### Maximum gap near the Fermi level, distance to the site's neighbours and substitution energy of point defects in crystals that contain aluminium

The maximum gap near the Fermi level, distance to the site's neighbours and substitution energy reported here for 13 point defects in crystals that contain aluminium are calculated values. I obtained them with r2SCAN, as implemented in VASP 6.6.1, and list them in the table.

| crystal | crystal structure | defect | max. gap near the Fermi level (eV) | mean distance to neighbours (Å) | substitution energy (eV) |
|---|---|---|---|---|---|
| CaLaAlO4 | I4mm | Ge-doped, cell of 35 atoms | 3.4 | 1.863 | 6.095 |
| AlN | zinc blende | Ge-doped, cell of 54 atoms | 3.9 | 1.884 | 4.672 |
| Al6P5N | P31m | C-doped, cell of 36 atoms | 1.9 | 1.987 | 2.248 |
| Sc2AlGaO6 | R3 | Sn-doped, cell of 40 atoms | 3.4 | 2.195 | 2.951 |
| Al4GaP5 | Imm2 | Si-doped, cell of 30 atoms | 1.8 | 2.280 | 2.087 |
| ScAl2InN4 | I-4 | Pb-doped, cell of 32 atoms | 1.7 | 2.307 | 2.568 |
| Al3AsPN | Imm2 | Ge-doped, cell of 30 atoms | 0.4 | 2.350 | 1.876 |
| Sc5AlN6 | P2/m | S-doped, cell of 24 atoms | 0.5 | 2.404 | 1.887 |
| Al2Hg3S6 | R3 | Mg-doped, cell of 33 atoms | 1.5 | 2.471 | 0.731 |
| Al2Ga4As3P3 | Pm | Se-doped, cell of 24 atoms | 1.3 | 2.548 | 0.785 |
| Al2CdSe4 | I-4 | Au-doped, cell of 35 atoms | 1.7 | 2.584 | 2.340 |
| YAlAsP | Pmm2 | S-doped, cell of 32 atoms | 0.9 | 2.609 | -0.815 |
| Al2GaInSb4 | Amm2 | Cd-doped, cell of 32 atoms | 0.7 | 2.816 | 0.525 |

The calculated substitution energy is lowest for S-doped YAlAsP, with -0.815 eV, and highest for Ge-doped CaLaAlO4, with 6.095 eV. As a rule, though not without exception, a crystal with a higher substitution energy has a smaller distance to the site's neighbours here.

I find a departure from this tendency in Au-doped Al2CdSe4 and Ge-doped Al3AsPN. The substitution energy is 2.340 eV for Au-doped Al2CdSe4 and 1.876 eV for Ge-doped Al3AsPN, so it is higher for Au-doped Al2CdSe4, yet the distance to the site's neighbours of Au-doped Al2CdSe4, 2.584 Å, is larger than the 2.350 Å of Ge-doped Al3AsPN. I find a mean substitution energy of 0.615 eV for the 3 crystals that contain arsenic, and of 2.610 eV for the rest.